### Films that contain phosphorus: calculated electron affinity, ionisation energy and band gap

For 18 films that contain phosphorus, we calculated the electron affinity, ionisation energy and band gap with LDA, using SIESTA 5.4.2. The results are collected in the table below. The geometries were taken from a preceding relaxation with PBE.

| crystal | crystal structure | film | electron affinity (eV) | ionisation energy (eV) | band gap (eV) |
|---|---|---|---|---|---|
| Ga3SbAsP(11-20) | P3m1 | 6.2 Å | 4.784 | 5.1 | 0.330 |
| RuP4(001) | P-1 | 18.8 Å | 4.904 | 5.3 | 0.356 |
| Al2InP2N(11-20) | P3m1 | 5.6 Å | 4.634 | 5.2 | 0.573 |
| Al2SbP(010) | Cm | 10.4 Å | 4.540 | 5.2 | 0.707 |
| Al6SbAs4P(010) | Cm | 12.3 Å | 4.424 | 5.3 | 0.855 |
| In3As2P(11-20) | P3m1 | 8.6 Å | 4.243 | 5.2 | 0.924 |
| K4BeAsP(11-20) | R3m | 5.7 Å | 0.745 | 1.7 | 0.955 |
| Mg3PN(100) | Pnma | 8.9 Å | 2.196 | 3.3 | 1.067 |
| AlGaTlP3(010) | Imm2 | 8.0 Å | 4.203 | 5.3 | 1.080 |
| Ga5As4P(11-20) | R3m | 8.1 Å | 4.092 | 5.2 | 1.103 |
| Li2Zn2AsP(11-20) | R3m | 8.3 Å | 3.053 | 4.3 | 1.200 |
| Ga2In3AsP4(11-20) | R3m | 8.2 Å | 3.996 | 5.3 | 1.288 |
| AlGaInP3(11-20) | P3m1 | 8.0 Å | 4.220 | 5.6 | 1.335 |
| In4AsP2N(11-20) | R3m | 4.1 Å | 3.837 | 5.4 | 1.575 |
| Li3PS4(100) | I-42m | 8.4 Å | 3.792 | 5.6 | 1.806 |
| AlP(11-20) | wurtzite | 15.5 Å | 3.841 | 5.7 | 1.810 |
| Al2GaAsP2(11-20) | P3m1 | 3.9 Å | 3.814 | 5.8 | 2.019 |
| Al2PN(11-20) | P3m1 | 3.5 Å | 3.236 | 5.8 | 2.556 |

Crystals with a higher ionisation energy tend to have a larger band gap as well, although the trend is not strict. RuP4(001) runs against this trend. Its ionisation energy is higher than that of Li2Zn2AsP(11-20) (5.3 eV against 4.3 eV), yet its band gap is smaller (0.356 eV against 1.200 eV).

A mean band gap of 0.631 eV is found for the 3 crystals that contain antimony, compared with 1.310 eV for the rest. Of all entries, Al2PN(11-20) shows the largest band gap and Ga3SbAsP(11-20) the smallest, at 2.556 eV and 0.330 eV respectively.